Electron affinity, surface energy, minimum direct gap and ionisation energy for a set of films with (100) faces that contain oxygen

This table holds the electron affinity, surface energy, minimum direct gap and ionisation energy that I calculated for 7 films with (100) faces that contain oxygen. The calculations were done with PBEsol in the unnamed plane-wave code.

```
crystal      crystal structure    film  electron affinity (eV)  surface energy (J/m²)  minimum direct gap (eV)  ionisation energy (eV)
Pb3O4(100)                Pbam  17.0 Å                     4.9                    0.3                      1.4                   6.015
SrO2(100)                 Cmcm   5.2 Å                     1.5                    0.4                      2.5                   3.966
Bi2SO2(100)               Pnnm   3.8 Å                     3.4                    0.4                      1.7                   5.021
NbGaO4(100)              I-4m2   7.6 Å                     4.2                    0.6                      3.2                   7.224
SnSiO4(100)                I-4  10.5 Å                     5.4                    0.6                      2.6                   7.994
PbO2(100)                 Pbcn   5.1 Å                     6.9                    1.1                      0.5                   7.454
SiO2(100)               Pna2_1  12.7 Å                     4.5                    2.0                      2.4                   6.934
```

The ionisation energy and the electron affinity tend to rise together: a higher ionisation energy usually comes with a larger electron affinity. An exception is NbGaO4(100): its ionisation energy (7.224 eV) is higher than that of Pb3O4(100) (6.015 eV), yet its electron affinity (4.2 eV) is smaller than that of Pb3O4(100) (4.9 eV). Of all the crystals, PbO2(100) has the largest electron affinity, at 6.9 eV, and SrO2(100) has the smallest, at 1.5 eV.